Calculated lattice parameter c and volume per atom of crystals with the rutile structure

The table lists the lattice parameter c and volume per atom of 8 crystals with the rutile structure. All values were calculated with PET-OMAD-S+D3(BJ) in UPET.

| crystal | c (Å) | volume per atom (Å³) |
|---|---|---|
| SnO2 | 3.20 | 12.013 |
| SiO2 | 2.67 | 7.759 |
| TiO2 | 2.93 | 10.157 |
| SnS2 | 3.77 | 22.497 |
| SnSe2 | 3.98 | 26.390 |
| GeO2 | 2.88 | 9.299 |
| HfO2 | 3.19 | 12.222 |
| MgF2 | 3.05 | 10.796 |

SnSe2 has the largest volume per atom of the table, 26.390 Å³. SiO2 has the smallest, 7.759 Å³. In most pairs of crystals, the one with the larger lattice parameter c also has the larger volume per atom. Compare SnO2 with HfO2. SnO2 has the larger lattice parameter c of the two, 3.20 Å against 3.19 Å. Its volume per atom is still smaller, 12.013 Å³ against 12.222 Å³. This pair is an exception. The mean volume per atom is 20.300 Å³ for the 3 crystals that contain tin. For the rest it is 10.047 Å³. The series SiO2 7.759 Å³, GeO2 9.299 Å³, SnO2 12.013 Å³ differs in one element only. That element moves down its group, and the volume per atom grows with each step.